Calculations with PBE, carried out in SIESTA 5.4.2, provided the Young's modulus and bulk modulus of the 6 crystals of space group P4/mmm that contain bromine given in the table. Unlike the other columns, the mean atomic mass is not obtained from the calculations but from the formula of each crystal.

| crystal | Young's modulus (GPa) | bulk modulus (GPa) | mean atomic mass (u) |
|---|---|---|---|
| SrCaAsBr | 57 | 37.08 | 70.63 |
| SrLi4Se2Br2 | 28 | 24.02 | 48.13 |
| Li2IBr | 39 | 23.81 | 55.17 |
| SrLi4Te2Br2 | 14 | 18.43 | 58.93 |
| SrLi4S2Br2 | 36 | 28.61 | 37.70 |
| Sc2BiBrO4 | 63 | 93.00 | 55.35 |

The Young's modulus is highest for Sc2BiBrO4 (63 GPa) and lowest for SrLi4Te2Br2 (14 GPa). The bulk moduli and Young's moduli in the table are broadly correlated: crystals with a higher bulk modulus mostly show a higher Young's modulus. An exception to this trend is SrLi4Se2Br2: its bulk modulus is higher than that of Li2IBr (24.02 GPa vs 23.81 GPa), yet its Young's modulus is lower (28 GPa vs 39 GPa).